Table of mean nearest-neighbour distance and electron mean free path at 300 K for crystals of space group P2_13

This table contains calculated values of the mean nearest-neighbour distance and electron mean free path at 300 K for 6 crystals of space group P2_13. The calculations were made with PBEsol in the unnamed code.

| crystal | mean nearest-neighbour distance (Å) | electron mean free path at 300 K (nm) |
|---|---|---|
| VGe | 2.4381 | 5.7 |
| MoGe | 2.4836 | 1.7 |
| AlPd | 2.5468 | 15.1 |
| TaGe | 2.5788 | 8.5 |
| NbGe | 2.5877 | 5.8 |
| AlPt | 2.5963 | 17.7 |

The electron mean free path at 300 K mostly increases along with the mean nearest-neighbour distance. NbGe does not follow this tendency. Compared with AlPd, it has the larger mean nearest-neighbour distance (2.5877 Å against 2.5468 Å), but the shorter electron mean free path at 300 K (5.8 nm against 15.1 nm).